This table holds 11 crystals of three elements. The elastic constant C44, shear modulus, formation energy and elastic constant C33 shown for each were calculated with r2SCAN in the unnamed code.

```
crystal,structure,C44 (GPa),shear modulus (GPa),formation energy (eV/atom),C33 (GPa)
MgSiAs2,I-42d,48,32.33,-0.4274,77
AlCo2Mo,P4/mmm,185,150.68,-0.1949,370
Ga2PN,P3m1,57,63.54,-0.2887,272
AlCuAu2,I-4m2,42,24.67,-0.2464,210
Al10WMo,P312,117,108.10,-0.2256,307
Zr2RuB,P6_3/mmc,70,43.35,-0.2826,273
CdHgS2,P-4m2,24,15.76,-0.5240,70
Al2HgTe4,P-42m,20,17.29,-0.4675,46
WMoGe,R3m,41,47.73,0.3542,386
MgGeN2,P3m1,60,78.94,-0.5034,291
CoRuSi4,P4/mmm,106,69.53,-0.3455,254
```

The elastic constant C33 ranges from 46 GPa for Al2HgTe4 up to 386 GPa for WMoGe. As a rule, where the shear modulus is higher, the elastic constant C33 is higher too. Among the exceptions I count MgGeN2 and WMoGe. Here the crystal with the higher shear modulus, MgGeN2 (78.94 GPa against 47.73 GPa), has the lower elastic constant C33 (291 GPa against 386 GPa).